## Films that contain sulfur and their calculated ionisation energy and band gap

The ionisation energy and band gap given below for 10 films that contain sulfur come from calculations with PBEsol in GPAW. Before the calculations, the structures were relaxed with a different method, LDA.

| crystal | crystal structure | film | ionisation energy (eV) | band gap (eV) |
|---|---|---|---|---|
| SiS2(110) | I-42d | 9.5 Å | 6.328 | 2.320 |
| HfSnS3(010) | Pnma | 3.7 Å | 6.133 | 1.950 |
| ZrSnS4(110) | Imma | 5.1 Å | 5.985 | 0.940 |
| ZrPbS3(010) | Pnma | 7.4 Å | 5.914 | 1.547 |
| AlInS3(10-10) | P6_3/mmc | 6.8 Å | 5.742 | 0.963 |
| Sc2SeS2(100) | I-4m2 | 7.6 Å | 5.689 | 0.438 |
| Cd2TeS(11-20) | P3m1 | 6.5 Å | 5.635 | 1.796 |
| ZnHg2Te2S(010) | – | 13 Å, S at the surface | 5.086 | 0.305 |
| Sb4Te3S3(010) | C2/m | 8.2 Å | 4.694 | 0.757 |
| PbS(001) | rock salt | 17.5 Å | 4.335 | 0.793 |

- The band gap and the ionisation energy broadly rise together: a larger band gap usually comes with a higher ionisation energy.
- Cd2TeS(11-20) and ZrSnS4(110) run against this tendency. Although the band gap of Cd2TeS(11-20) is larger, 1.796 eV as against 0.940 eV, its ionisation energy (5.635 eV) is lower than that of ZrSnS4(110) (5.985 eV).
- At one end of the range sits SiS2(110), whose band gap is 2.320 eV, and at the other end sits ZnHg2Te2S(010), with 0.305 eV.